### Distance to the site's neighbours and change in volume per atom in point defects in crystals that contain indium

I calculated the distance to the site's neighbours and change in volume per atom of 8 point defects in crystals that contain indium with MACE-MPA-0 in MACE, and the table below lists the results.

| crystal | crystal structure | defect | mean distance to neighbours (Å) | change in volume (%) |
|---|---|---|---|---|
| La6In2CO | P4/mmm | 8.33% Ba | 2.822 | 2.2 |
| Ga5InAs6 | Pm | 16.7% Sn | 2.705 | 3.5 |
| In5As4P | R3m | 6.25% Ge | 2.626 | 0.1 |
| Sc4AlInN6 | C2/m | 16.7% O | 2.298 | 0.4 |
| Sc3InN4 | Pm-3m | 3.12% C | 2.296 | 0.4 |
| YSc2InN4 | I-4m2 | 25% Ti | 2.218 | -2.2 |
| ScZnInO4 | R3m | 14.3% Li | 2.129 | 0.0 |
| ScGaIn2O6 | R3 | W-doped, cell of 40 atoms | 2.127 | -0.2 |

There is a tendency for the distance to the site's neighbours to be larger in crystals whose change in volume per atom is larger, but it does not hold for every pair. An exception I find is Sc3InN4 with 3.12% C, whose change in volume per atom (0.4 %) is larger than that of In5As4P with 6.25% Ge (0.1 %) while its distance to the site's neighbours (2.296 Å) is smaller than that of In5As4P with 6.25% Ge (2.626 Å). In this set the change in volume per atom is smallest for YSc2InN4 with 25% Ti (-2.2 %) and largest for Ga5InAs6 with 16.7% Sn (3.5 %).